# Band gap, mean nearest-neighbour distance and effective hole mass of crystals that contain gallium

For 14 crystals that contain gallium, the table gives the band gap, mean nearest-neighbour distance and effective hole mass that r2SCAN calculations in VASP yield.

\begin{tabular}{lrrrr}
\hline
crystal & structure & band gap (eV) & mean nearest-neighbour distance (Å) & hole mass (mₑ) \\
\hline
AlGaIn2Sb4 & P-4m2 & 0.4 & 2.72 & 0.07 \\
AlGa2In3As6 & Cm & 0.5 & 2.52 & 0.10 \\
Al2Ga2InSb5 & Cm & 0.8 & 2.68 & 0.12 \\
GaInN2 & R3m & 0.5 & 2.00 & 0.19 \\
AlGaIn3P5 & R3m & 1.2 & 2.44 & 0.23 \\
Mn2GaAgSe4 & I-42m & 0.9 & 2.48 & 0.26 \\
Al3GaP4 & Cc & 1.9 & 2.37 & 0.33 \\
Ga2CS & P3m1 & 1.5 & 2.07 & 0.35 \\
GaCuSeS & P-4 & 0.9 & 2.33 & 0.38 \\
Sc3Al2GaN6 & Amm2 & 2.0 & 1.97 & 0.42 \\
Y3ScGa2N6 & C2/m & 1.4 & 2.28 & 0.49 \\
Sc3Ga2InN6 & C2 & 2.0 & 2.18 & 0.53 \\
AlGa2Ag3S6 & P31c & 1.5 & 2.42 & 0.61 \\
YGaIn4N6 & P3 & 1.0 & 2.09 & 1.36 \\
\hline
\end{tabular}

The effective hole mass ranges from 0.07 mₑ for AlGaIn2Sb4 to 1.36 mₑ for YGaIn4N6. The effective hole mass and the band gap tend to rise together: a larger effective hole mass usually comes with a larger band gap. YGaIn4N6 runs against this tendency: its effective hole mass is larger than that of Al3GaP4 (1.36 mₑ against 0.33 mₑ), yet its band gap is smaller (1.0 eV against 1.9 eV). If we average over the 5 crystals that contain nitrogen, we obtain an effective hole mass of 0.60 mₑ. The remaining crystals give 0.27 mₑ.